Values of work function and density of states near the Fermi level for a set of films that contain hafnium

Each row of the table is one of 6 films that contain hafnium. The work function and density of states near the Fermi level are given for each. The calculations used rVV10 and were run in VASP 6.6.1. The structures used here were not relaxed with the same method. They had been relaxed with PBE first.

```
crystal       crystal structure    film  work function (eV)  DOS within 0.2 eV of the Fermi level (states/eV per atom)
Hf3NbN4(100)               C2/m  15.5 Å               4.319                                                        0.4
Hf2NiRu(110)            Heusler   9.1 Å               4.264                                                        0.7
HfN(10-10)            NiAs type  10.9 Å               4.128                                                        0.4
HfSi2(100)                 Fddd   6.3 Å               4.019                                                        0.6
ScHf3(10-10)           P6_3/mmc  11.1 Å               3.813                                                        1.2
HfSi(100)                  Pnma   3.5 Å               3.513                                                        0.9
```

Now compare density of states near the Fermi level and work function. Crystals with a higher density of states near the Fermi level mostly have a smaller work function. This is a tendency, not a strict rule. The trend does not hold for every pair. Compare Hf2NiRu(110) with HfN(10-10). The density of states near the Fermi level of Hf2NiRu(110) is 0.7 states/eV per atom, that of HfN(10-10) is 0.4 states/eV per atom. But the work function of Hf2NiRu(110) is larger, at 4.264 eV against 4.128 eV.